For this report I calculated the density and lattice parameter a of 7 crystals of space group P4/nmm that contain gold, using r2SCAN in VASP 6.6.1, and the results are gathered in the table below. The column for mean atomic mass follows from the formula alone and did not need any calculation.

```
crystal  mean atomic mass (u)  density (g/cm³)   a (Å)
MgAu                    110.6             10.0  3.5857
AlAu                    112.0             11.1  3.5663
GaAu                    133.3             12.6  3.6706
InAuSb                  144.5              9.6  4.7428
ZnAu                    131.2             13.4  3.4384
TiAu                    122.4             12.1  3.3273
MgAuP                    84.1              7.8  4.0699
```

On the whole, crystals with a higher density have a smaller lattice parameter a, although the pattern is not perfect. GaAu goes against this. Its density is higher than that of AlAu (12.6 g/cm³ against 11.1 g/cm³), yet its lattice parameter a is larger (3.6706 Å against 3.5663 Å). InAuSb comes out with the largest lattice parameter a in the table, 4.7428 Å, whilst TiAu has the smallest lattice parameter a, 3.3273 Å.